The refractive index, birefringence and volume per atom listed here for 6 crystals of space group P-3m1 that contain oxygen are calculated values (PBEsol, Quantum ESPRESSO).

```json
[
  {"crystal": "ScAl3O6", "long-wavelength refractive index": 1.93, "birefringence, extraordinary less ordinary index": -0.073, "volume per atom (Å³)": 9.733},
  {"crystal": "La2SeO2", "long-wavelength refractive index": 2.39, "birefringence, extraordinary less ordinary index": 0.018, "volume per atom (Å³)": 20.165},
  {"crystal": "KAlMo2O8", "long-wavelength refractive index": 1.76, "birefringence, extraordinary less ordinary index": -0.045, "volume per atom (Å³)": 15.648},
  {"crystal": "K3NaCr2O8", "long-wavelength refractive index": 1.69, "birefringence, extraordinary less ordinary index": 0.013, "volume per atom (Å³)": 15.614},
  {"crystal": "K3NaS2O8", "long-wavelength refractive index": 1.54, "birefringence, extraordinary less ordinary index": 0.015, "volume per atom (Å³)": 14.431},
  {"crystal": "La2SO2", "long-wavelength refractive index": 2.32, "birefringence, extraordinary less ordinary index": 0.009, "volume per atom (Å³)": 19.160}
]
```

On the whole, the volume per atom is larger for crystals whose refractive index is higher. An exception: ScAl3O6 has a higher refractive index than K3NaCr2O8 (1.93 against 1.69), yet its volume per atom is smaller (9.733 Å³ against 15.614 Å³). Of all entries, La2SeO2 reaches the largest volume per atom, 20.165 Å³, while ScAl3O6 has the smallest volume per atom, 9.733 Å³.